For 7 crystals that contain zinc we tabulate the density of states near the Fermi level and volume per atom. These are computed results, obtained with revTPSS using VASP. The column of mean atomic masses needs no calculation, since it comes straight from the formula.

```
crystal	DOS within 0.2 eV of the Fermi level (states/eV per atom)	volume per atom (Å³)	mean atomic mass (u)
ZnCu (CsCl type)	0.24	12.0	64
ZnPb (WC type)	0.39	22.8	136
LaZn (CsCl type)	0.97	24.9	102
ZnAu (CsCl type)	0.23	15.1	131
Mg2ZnPd (P4/mmm)	0.30	16.3	55
ZnAg (CsCl type)	0.24	14.8	87
Zn2Ni6C (Fm-3m)	0.20	10.3	55
```

The volume per atom and the density of states near the Fermi level tend to rise together: a larger volume per atom mostly goes with a higher density of states near the Fermi level. Compare ZnAu with ZnCu. The volume per atom is 15.1 Å³ for ZnAu and 12.0 Å³ for ZnCu, so ZnAu has the larger volume per atom, but its density of states near the Fermi level is lower: 0.23 states/eV per atom against 0.24 states/eV per atom. The density of states near the Fermi level ranges from 0.20 states/eV per atom for Zn2Ni6C up to 0.97 states/eV per atom for LaZn.